## Computed maximum zone-centre phonon frequency without LO shift, minimum optical phonon frequency and elastic constant C11 for crystals of space group R3m

I calculated the maximum zone-centre phonon frequency without LO shift, minimum optical phonon frequency and elastic constant C11 of 18 crystals of space group R3m with LDA, using SIESTA, and collect the results in the table below.

```
crystal,"max. phonon at Γ, no LO shift (cm⁻¹)",min. optical phonon at Γ (cm⁻¹),C11 (GPa)
BN,1418.04,724.07,944
ZrMoCN,660.22,152.64,547
AlBAsN,908.86,156.32,351
ZnGeN2,783.37,120.73,296
InBPN,987.59,142.59,256
InBSbN,923.35,81.91,186
MoTeSe,322.89,141.52,166
Al2AsP,427.41,85.17,147
ReTeS,384.72,105.98,147
NiPtTe2,240.72,85.72,146
VGe2Sb,264.39,86.18,107
MgPbSeS,240.88,81.19,106
Sb2Te2Se,180.41,57.52,96
MgSnSeC,648.57,98.48,92
Ga2TeSe,301.12,50.28,88
SnPbP2,376.14,37.42,75
Mg2PBr,403.46,51.67,69
Na2Li2TeSe,296.00,58.58,44
```

I find the highest elastic constant C11 for BN (944 GPa) and the lowest elastic constant C11 for Na2Li2TeSe (44 GPa). Crystals with a higher minimum optical phonon frequency tend to have a higher elastic constant C11 as well, although the trend is not strict. I find a departure from this tendency in MgSnSeC and InBSbN. The minimum optical phonon frequency is 98.48 cm⁻¹ for MgSnSeC and 81.91 cm⁻¹ for InBSbN, so it is higher for MgSnSeC, yet the elastic constant C11 of MgSnSeC, 92 GPa, is lower than the 186 GPa of InBSbN. The comparison of Na2Li2TeSe with Ga2TeSe runs against the tendency too: the minimum optical phonon frequency is higher for Na2Li2TeSe (58.58 cm⁻¹) than for Ga2TeSe (50.28 cm⁻¹), but the elastic constant C11 of Na2Li2TeSe (44 GPa) is lower than the 88 GPa I calculate for Ga2TeSe. I find a mean elastic constant C11 of 430 GPa for the 6 crystals that contain nitrogen, and of 107 GPa for the rest. Whether all of these crystals can be prepared is not addressed by calculations of this type, and several of them have so far been proposed only on paper.